### Band gap and effective electron mass across crystals of space group R3 that contain oxygen

We calculated the band gap and effective electron mass of 12 crystals of space group R3 that contain oxygen. The method was PBEsol, and the runs were done in GPAW 26.7.0. All structures had already been relaxed with PBE. The values here were calculated on those structures. One column is different. The mean atomic mass comes from the formula, not from the calculations. Measured band gaps are usually larger than those calculated with PBEsol.

| crystal | band gap (eV) | electron mass (mₑ) | mean atomic mass (u) |
|---|---|---|---|
| ScGa3O6 | 2.986 | 0.30 | 35 |
| BaScAlB2O7 | 4.531 | 0.57 | 29 |
| K2BiSbO6 | 1.545 | 0.51 | 50 |
| Mg2SiGeO6 | 4.240 | 0.38 | 25 |
| NaTeH6O6F | 3.545 | 0.73 | 18 |
| MgCdGe2O6 | 2.131 | 0.23 | 38 |
| MgZnSi2O6 | 4.170 | 0.36 | 24 |
| ScGa2InO6 | 2.498 | 0.28 | 40 |
| Mg2ZrHfO6 | 4.687 | 2.20 | 41 |
| LuGa3O6 | 2.492 | 0.25 | 48 |
| ZnHgSn2O6 | 0.533 | 0.12 | 60 |
| Mg2TiSiO6 | 3.382 | 2.02 | 22 |

Mg2ZrHfO6 has the largest effective electron mass here, 2.20 mₑ. ZnHgSn2O6 has the smallest, 0.12 mₑ. Put the band gap next to the effective electron mass. Where the band gap is larger, the effective electron mass is mostly larger as well. ScGa3O6 and K2BiSbO6 break the pattern. The band gap of ScGa3O6 is larger: 2.986 eV against 1.545 eV. But its effective electron mass is smaller: 0.30 mₑ against 0.51 mₑ. Now split the table. 5 crystals contain magnesium. Their mean effective electron mass is 1.04 mₑ. The others average 0.39 mₑ.